For 16 crystals that contain iodine, the band gap and formation energy given here were obtained from calculations with r2SCAN, performed in GPAW. The mean atomic mass given in the table is not a result of the calculations. It follows directly from the chemical formula.

```
crystal     structure  band gap (eV)  mean atomic mass (u)  formation energy (eV/atom)
Sr2I2O           Cmmm            2.9                 89.01                      -2.262
CsBaI3           Pnma            4.2                130.19                      -2.122
CaI2           rutile            3.8                 97.96                      -1.997
BaHI           P4/nmm            3.2                 88.41                      -1.522
CsSnICl2       P4/mmm            0.5                 89.88                      -1.467
Cs6S2ICl        P-6m2            2.2                102.39                      -1.428
Cs6Se2ICl       P-6m2            2.1                111.78                      -1.408
Ca2SnPI3       P4/mmm            0.0                 87.22                      -1.232
Cs3Sb2I9        P-3m1            1.6                127.45                      -1.204
Cs2AuBiI6      P4/mmm            0.0                143.32                      -1.029
RbAuI3           C2/m            0.8                132.63                      -0.932
Bi4Se4IBr3         Pm            1.8                126.53                      -0.658
ZrPbPI            R3m            0.0                114.07                      -0.656
Bi4Se4I3Br         Pm            1.8                134.37                      -0.596
ScAs2S4I       P4/mmm            0.0                 56.24                      -0.574
ZnCuIN            R3m            0.0                 67.46                       0.403
```

In general, the formation energy tends to be lower where the band gap is larger. Bi4Se4I3Br and Ca2SnPI3 do not follow the tendency. The band gap is 1.8 eV for Bi4Se4I3Br and 0.0 eV for Ca2SnPI3, so larger for Bi4Se4I3Br, while the formation energy of Bi4Se4I3Br (-0.596 eV/atom) is higher than that of Ca2SnPI3 (-1.232 eV/atom). Another exception concerns Bi4Se4IBr3, whose band gap of 1.8 eV is larger than the 0.5 eV of CsSnICl2, while its formation energy of -0.658 eV/atom is nonetheless higher than the -1.467 eV/atom of CsSnICl2.